## Calculated elastic constant C12, Debye temperature and elastic constant C33 for elemental crystals

The table lists elastic constant C12, Debye temperature and elastic constant C33 for 6 elemental crystals. All values were calculated with PBE+D3(BJ) in VASP.

| crystal | structure | C12 (GPa) | elastic Debye temperature (K) | C33 (GPa) |
|---|---|---|---|---|
| S | P3_121 | 5 | 235 | 123.87 |
| Sb | R-3m | 26 | 224 | 53.22 |
| Se | P3_121 | 9 | 214 | 98.37 |
| Te | P3_121 | 12 | 198 | 87.48 |
| Te | P3_221 | 12 | 198 | 87.06 |
| In | I4/mmm | 35 | 89 | 46.18 |

No crystal in the table exceeds In in elastic constant C12, at 35 GPa. None falls below S, at 5 GPa. Crystals with a higher elastic constant C33 tend to have a lower elastic constant C12.